Below you'll find outward shift of the neighbours, maximum shift of a host atom and maximum gap near the Fermi level of 6 gallium vacancies in crystals that contain selenium, as calculated with r2SCAN in VASP 6.6.1.

<table>
<tr><th>crystal</th><th>crystal structure</th><th>defect</th><th>mean outward shift of neighbours (Å)</th><th>max. shift of a host atom (Å)</th><th>max. gap near the Fermi level (eV)</th></tr>
<tr><td>GaSe</td><td>–</td><td>Ga vacancy, sheet, cell of 35 atoms</td><td>−0.60</td><td>1.180</td><td>1.135</td></tr>
<tr><td>Ga2Se3</td><td>Cc</td><td>Ga vacancy (site 2 of 2), cell of 29 atoms</td><td>−0.30</td><td>1.028</td><td>1.238</td></tr>
<tr><td>SrGa2Se4</td><td>Cccm</td><td>Ga vacancy, cell of 27 atoms</td><td>−0.17</td><td>0.836</td><td>1.544</td></tr>
<tr><td>BaGa4Se7</td><td>Pc</td><td>Ga vacancy (site 1 of 4), cell of 23 atoms</td><td>−0.32</td><td>0.884</td><td>1.589</td></tr>
<tr><td>NaGaSe2</td><td>I4/mcm</td><td>Ga vacancy, cell of 31 atoms</td><td>0.00</td><td>0.156</td><td>1.606</td></tr>
<tr><td>GaInSeS</td><td>–</td><td>Ga vacancy, sheet, cell of 35 atoms</td><td>−0.57</td><td>1.139</td><td>1.635</td></tr>
</table>

The largest maximum shift of a host atom in the table belongs to the Ga vacancy in GaSe at 1.180 Å, and the smallest to the Ga vacancy in NaGaSe2 at 0.156 Å. Crystals with a larger maximum shift of a host atom mostly have a smaller outward shift of the neighbours, though not in every case. An exception shows up with the Ga vacancy in Ga2Se3, whose maximum shift of a host atom of 1.028 Å is larger than that of the Ga vacancy in BaGa4Se7 (0.884 Å). Its outward shift of the neighbours, −0.30 Å, is nonetheless larger than the −0.32 Å of the Ga vacancy in BaGa4Se7.